## Maximum zone-centre phonon frequency without LO shift and mean nearest-neighbour distance across a set of crystals that contain nitrogen

For 8 crystals that contain nitrogen, we collect here the maximum zone-centre phonon frequency without LO shift and mean nearest-neighbour distance as calculated with PBE using VASP.

```
crystal   structure  max. phonon at Γ, no LO shift (cm⁻¹)  mean nearest-neighbour distance (Å)
Al2InP2N       P3m1                                512.63                                2.268
YSc2N3         Immm                                534.03                                2.280
LuSc2N3        Immm                                543.86                                2.273
GaSbN2         P3m1                                633.94                                2.033
TaN        wurtzite                                638.06                                1.979
Li3N         P6/mmm                                671.38                                2.016
Al2GaBN4         Pm                                892.31                                1.748
ScAlB2N4         Pm                               1178.18                                1.606
```

Among these crystals, ScAlB2N4 has the highest maximum zone-centre phonon frequency without LO shift at 1178.18 cm⁻¹, while Al2InP2N has the lowest at 512.63 cm⁻¹. The maximum zone-centre phonon frequency without LO shift and the mean nearest-neighbour distance tend to run counter to each other, with a higher maximum zone-centre phonon frequency without LO shift generally accompanied by a smaller mean nearest-neighbour distance.

YSc2N3 does not fit this tendency: its maximum zone-centre phonon frequency without LO shift is higher than that of Al2InP2N (534.03 cm⁻¹ against 512.63 cm⁻¹), yet its mean nearest-neighbour distance is larger (2.280 Å against 2.268 Å). The mean maximum zone-centre phonon frequency without LO shift is 861.04 cm⁻¹ among the 3 crystals that contain aluminium and 604.25 cm⁻¹ among the rest.

Calculations of this kind do not tell us whether all of these crystals can actually be made, and some of them exist only on paper.